We ran r2SCAN+D3(BJ) calculations in GPAW on 9 crystals of space group Pmm2 that contain phosphorus, and the table shows the resulting band gaps. These calculations start from structures that had already been relaxed with PBEsol. The mean atomic mass in the table was not calculated but simply worked out from each formula.

| crystal | band gap (eV) | mean atomic mass (u) |
|---|---|---|
| GaTlAsP | 0.000 | 95.0 |
| In4SbAsP2 | 0.178 | 89.7 |
| In4As3P | 0.323 | 89.4 |
| AlGa3Sb2P2 | 0.601 | 67.7 |
| Ga4SbAsP2 | 0.833 | 67.2 |
| Ga3As2P | 1.428 | 65.0 |
| AlInAsP | 1.487 | 61.9 |
| AlGa3SbP3 | 0.856 | 56.4 |
| Al2AsP | 1.731 | 40.0 |

Sorting the table by mean atomic mass shows the band gap mostly falling, so crystals with a higher mean atomic mass usually have a smaller band gap. The tendency does not hold for Ga3As2P and AlGa3SbP3. Although the mean atomic mass of Ga3As2P is higher (65.0 u against 56.4 u), its band gap is larger than that of AlGa3SbP3 (1.428 eV against 0.856 eV). If we separate out the 4 crystals that contain aluminium, their mean band gap is 1.169 eV, against 0.552 eV for the remainder of the table.

These results say nothing about whether every crystal listed here can be synthesised, and some are known only from calculations.